### A computational survey of defect formation energy and outward shift of the neighbours in zinc vacancies

The table below summarises the defect formation energy and outward shift of the neighbours of 15 zinc vacancies. All values were obtained from PBE calculations performed in VASP 6.6.1.

```
crystal      crystal structure                                                               defect  defect formation energy (eV)  mean outward shift of neighbours (Å)
MgZn5O6                     R3                           Zn vacancy (site 1 of 3), cell of 23 atoms                           5.4                                  0.27
ZnSe               zinc blende                                         Zn vacancy, cell of 31 atoms                           1.8                                 -0.10
Mg3Zn2O5                  C2/m                                         Zn vacancy, cell of 29 atoms                           4.4                                  0.13
Zn3Se2S                   P3m1                  Zn vacancy (next to 1 S and 3 Se), cell of 23 atoms                           3.2                                 -0.07
Zn3Cd2S5                   R3m                           Zn vacancy (site 1 of 3), cell of 29 atoms                           4.1                                  0.04
Zn4TeSeS2                   Pm                           Zn vacancy (site 2 of 4), cell of 31 atoms                           2.8                                 -0.06
MgZn3O4                    R3m                           Zn vacancy (site 3 of 3), cell of 31 atoms                           5.4                                  0.17
ZnSiO3                    Imm2                                         Zn vacancy, cell of 29 atoms                           4.3                                  0.10
ZnTe                      Imm2  Zn vacancy, −3% biaxial strain in the (110) plane, cell of 31 atoms                           1.1                                 -0.22
Zn2Cd2Te3Se               Pmm2                                         Zn vacancy, cell of 31 atoms                           2.5                                 -0.13
Mg3Zn2CdO6                P3m1                           Zn vacancy (site 2 of 2), cell of 35 atoms                           5.1                                  0.39
Zn2Ni3O8                P6_3mc                           Zn vacancy (6-fold site), cell of 25 atoms                           5.2                                  0.07
ZnO                   P4_2/mnm                                         Zn vacancy, cell of 31 atoms                           5.2                                  0.23
Ta4Zn5                  I4/mmm                          Zn vacancy (14-fold site), cell of 26 atoms                           1.8                                 -0.03
ZnCd2Te3                  P3m1                           Zn vacancy (site 2 of 2), cell of 35 atoms                           2.4                                 -0.03
```

On the whole, the data show a positive tendency, with a larger outward shift of the neighbours mostly found alongside a higher defect formation energy. The Zn vacancy in MgZn3O4 and the Zn vacancy in Mg3Zn2CdO6 run counter to this tendency. The defect formation energy of the Zn vacancy in MgZn3O4 (5.4 eV) exceeds that of the Zn vacancy in Mg3Zn2CdO6 (5.1 eV), whereas the outward shift of the neighbours of the Zn vacancy in MgZn3O4 (0.17 Å) is smaller than that of the Zn vacancy in Mg3Zn2CdO6 (0.39 Å). Likewise, the Zn vacancy in Zn3Se2S exceeds the Zn vacancy in Ta4Zn5 in defect formation energy, with a higher value of 3.2 eV against 1.8 eV, whilst its outward shift of the neighbours of -0.07 Å is smaller than the -0.03 Å obtained for the Zn vacancy in Ta4Zn5. Energies are quoted for neutral defects, with the pure elements serving as the reference for exchanged atoms.